We consider 9 point defects in crystals that contain boron. Their maximum gap near the Fermi level and maximum atomic spin moment, given in the table, are results of HSE06 calculations carried out in VASP. All structures entered the calculations in the form obtained from an earlier relaxation with PBE.

| crystal | crystal structure | defect | max. gap near the Fermi level (eV) | max. spin moment of an atom (μB) |
|---|---|---|---|---|
| YScB2O6 | R-3 | Y vacancy, cell of 39 atoms | 5.13 | 0.3 |
| BN | wurtzite | B vacancy, +1.5% biaxial strain in the (0001) plane, cell of 47 atoms | 4.56 | 0.5 |
| AlBN2 | – | O-doped, sheet, cell of 32 atoms | 4.03 | 0.0 |
| FeBO3 | R-3c | Zn-doped, cell of 40 atoms | 2.94 | 4.3 |
| AlGaB4N6 | P3m1 | 6.25% Si | 1.93 | 0.1 |
| YFe3B4O12 | R32 | 8.33% N | 1.81 | 4.3 |
| AlB2P3 | Cmc2_1 | B vacancy, cell of 71 atoms | 0.91 | 0.2 |
| B2AsN | P-4m2 | N vacancy, cell of 31 atoms | 0.59 | 0.1 |
| BAs | zinc blende | B vacancy, cell of 53 atoms | 0.59 | 0.3 |

In this table, the maximum atomic spin moment and the maximum gap near the Fermi level show no clear relation to each other.